Below are 16 crystals that contain tin with their mean nearest-neighbour distance and density. The values come from calculations with optB88-vdW, run in SIESTA 5.4.2. The calculations do not give the mean atomic mass. The formula does. Whether all of these crystals can be made is not settled by these calculations. Some are only on paper.

| crystal | mean nearest-neighbour distance (Å) | mean atomic mass (u) | density (g/cm³) |
|---|---|---|---|
| CuSnO2 (P4mm) | 2.062 | 53.56 | 5.8 |
| Ge2SnO6 (C2) | 1.816 | 40.00 | 4.6 |
| SnS (Pnma) | 2.700 | 75.38 | 4.8 |
| Ba2TiSnO6 (P4/mmm) | 2.191 | 53.72 | 6.4 |
| Pt2SnS6 (P-31m) | 2.457 | 77.91 | 6.0 |
| SnO (Cmc2_1) | 2.192 | 67.35 | 6.1 |
| SnS2 (P6_3mc) | 2.637 | 60.94 | 4.3 |
| SnC (zinc blende) | 2.227 | 65.36 | 6.4 |
| SnPbCl4 (R-3m) | 3.017 | 77.95 | 4.5 |
| SnS2 (P6_3/mmc) | 2.703 | 60.94 | 4.4 |
| CdCuSn2O4 (P4mm) | 2.170 | 59.67 | 5.9 |
| Tl2SnAs2S6 (P-3) | 2.520 | 79.06 | 4.9 |
| SnSO (P2_13) | 2.351 | 55.59 | 5.5 |
| SiSnC2 (P-4m2) | 2.013 | 42.70 | 5.3 |
| Sr2TaSnO6 (P4/mmm) | 2.196 | 57.09 | 6.7 |
| SnS2 (Fd-3m) | 2.633 | 60.94 | 4.1 |

The mean nearest-neighbour distance ranges from 1.816 Å for Ge2SnO6 to 3.017 Å for SnPbCl4. The mean nearest-neighbour distance and the mean atomic mass tend to rise together. A larger mean nearest-neighbour distance mostly goes with a higher mean atomic mass. The tendency does not hold for SnS2 (P6_3/mmc) and Pt2SnS6. The mean nearest-neighbour distance of SnS2 (P6_3/mmc) is larger (2.703 Å, against 2.457 Å for Pt2SnS6). Its mean atomic mass is lower (60.94 u, against 77.91 u).